# Calculated density of states near the Fermi level, defect formation energy and maximum shift of a host atom of point defects in crystals that contain tellurium

Here we compare 11 point defects in crystals that contain tellurium. For each one the table gives the density of states near the Fermi level, defect formation energy and maximum shift of a host atom. The values come from rVV10 calculations in the unnamed plane-wave code.

| crystal | crystal structure | defect | DOS within 0.4 eV of the Fermi level (states/eV per atom) | defect formation energy (eV) | max. shift of a host atom (Å) |
|---|---|---|---|---|---|
| ZrHfTe2Se2 | P2/m | Kr interstitial, cell of 25 atoms | 0.207 | 3.43 | 1.6 |
| VSnTe4 | P2/m | C interstitial, cell of 25 atoms | 0.687 | 2.81 | 0.7 |
| Hf2Te3S | C2/m | S vacancy, cell of 35 atoms | 0.334 | 3.79 | 0.5 |
| GaGe2SbTe5 | P3m1 | Sb-on-Te antisite (next to 3 Ga), cell of 36 atoms | 0.261 | 0.55 | 0.4 |
| Zr3PtTe4S4 | Pm | Pt-on-Zr antisite (site 1 of 3), cell of 24 atoms | 0.255 | 3.11 | 0.4 |
| Pt5Te2Se8 | P-3m1 | Pt interstitial, cell of 46 atoms | 0.367 | 1.34 | 0.3 |
| Sc2GeTe2Se2 | R3m | Se-on-Ge antisite, cell of 28 atoms | 0.256 | 0.75 | 0.3 |
| WMo3Te6Se2 | – | W-on-Te antisite (site 5 of 6), sheet, cell of 24 atoms | 0.325 | 3.88 | 0.2 |
| Zr3TiTe7Se | P3m1 | Ti-on-Te antisite (site 2 of 7), cell of 36 atoms | 0.666 | 3.56 | 0.1 |
| ZrPtTeS3 | P3m1 | Te vacancy, cell of 23 atoms | 0.386 | 1.54 | 0.1 |
| FeTe | P4/nmm | Fe vacancy, cell of 31 atoms | 0.759 | 0.61 | 0.1 |

The W-on-Te antisite in WMo3Te6Se2 has the highest defect formation energy in the table, at 3.88 eV. The Sb-on-Te antisite in GaGe2SbTe5 has the lowest, at 0.55 eV. We find no clear link between the defect formation energy and the maximum shift of a host atom in these crystals. The defects have no charge, and their energies assume exchange of atoms with the pure elements.